# Point defects in crystals that contain zinc: maximum shift of a host atom and defect formation energy

The table lists the maximum shift of a host atom and defect formation energy of 8 point defects in crystals that contain zinc, which we calculate with MACE-MPA-0+D3(BJ) in MACE 0.3.16.

```
crystal    crystal structure                                                                                        defect  max. shift of a host atom (Å)  defect formation energy (eV)
Mg3Zn5O8                  Cm                                             Mg-on-Zn antisite (site 2 of 4), cell of 32 atoms                            0.0                          −2.5
MgZnO2                 P-3m1                                             Mg-on-Zn antisite (site 1 of 2), cell of 48 atoms                            0.0                          −3.0
CdZnS2                  P3m1                                                             Li interstitial, cell of 37 atoms                            0.1                          −1.0
MgZnCd2O4                R3m                                                           Cd-on-Zn antisite, cell of 32 atoms                            0.2                           0.8
MgZn3O4                 P3m1                                                     O vacancy (site 1 of 4), cell of 31 atoms                            0.2                           5.0
ZnCd3S4                 P3m1                                                    Cd vacancy (site 1 of 3), cell of 31 atoms                            0.2                           3.0
Zn2CdHgS4                 Cm  S vacancy (next to 3 Cd and 1 Zn), +1% biaxial strain in the (10-10) plane, cell of 31 atoms                            0.5                           2.7
MgZnSiO4                Imma                                     O vacancy (next to 1 Mg, 2 Si and 1 Zn), cell of 27 atoms                            0.9                           6.7
```

- The defect formation energy reaches its maximum for the O vacancy in MgZnSiO4 (6.7 eV) and its minimum for the Mg-on-Zn antisite in MgZnO2 (−3.0 eV).
- Where the defect formation energy is higher, the maximum shift of a host atom is usually larger too.
- An exception is the O vacancy in MgZn3O4, whose defect formation energy of 5.0 eV is higher than that of the S vacancy in Zn2CdHgS4 (2.7 eV), while its maximum shift of a host atom, 0.2 Å, is smaller than that of the S vacancy in Zn2CdHgS4, 0.5 Å.

The study treats neutral defects only and takes the pure elements as the source and sink of exchanged atoms.